Calculated density, mean nearest-neighbour distance and band gap of crystals that contain aluminium

Using PBE+D3 in CP2K, we obtained the density, mean nearest-neighbour distance and band gap of 18 crystals that contain aluminium. The table shows them. The mean atomic mass follows directly from the composition. It is not computed.

```
crystal	structure	density (g/cm³)	mean nearest-neighbour distance (Å)	mean atomic mass (u)	band gap (eV)
AlGaInSb3	P3m1	5.025	2.72	96	0.0
AlGaIn2Se6	R3	5.598	2.59	80	0.0
Al5In3Sb4As2P2	Cm	4.432	2.53	74	0.4
AlIn7AsP7	Pm	4.535	2.52	70	0.5
AlGaInAs3	P3m1	4.794	2.51	73	0.0
AlSbAsP	P3m1	3.880	2.50	64	0.0
Al4SbAs3	Amm2	3.799	2.50	57	0.8
AlGa3As3P	Pm	4.505	2.43	61	0.7
Al2GaAs2P	Cm	3.772	2.41	51	1.5
Al3AsP2	C222	2.816	2.39	36	1.4
Al2Ga3Sb3N2	R3m	5.275	2.27	66	0.0
AlInAsN	Pmm2	5.154	2.13	58	0.0
AlGaSbN	R3m	5.003	2.12	58	0.0
AlAuO2	R-3m	9.604	2.11	64	0.0
AlBP2	Cm	2.623	2.09	25	0.6
Al5GaAs2N4	P31m	4.008	1.99	34	0.2
AlGaInN3	P3m1	5.549	1.96	42	0.7
AlGa3O6	Cm	5.249	1.88	33	2.4
```

Crystals with a larger mean nearest-neighbour distance tend to have a higher mean atomic mass. An exception is Al2GaAs2P. Its mean nearest-neighbour distance of 2.41 Å is larger than the 2.11 Å of AlAuO2. Its mean atomic mass of 51 u is lower than the 64 u of AlAuO2. The largest mean nearest-neighbour distance in the table belongs to AlGaInSb3 (2.72 Å). The smallest mean nearest-neighbour distance belongs to AlGa3O6 (1.88 Å).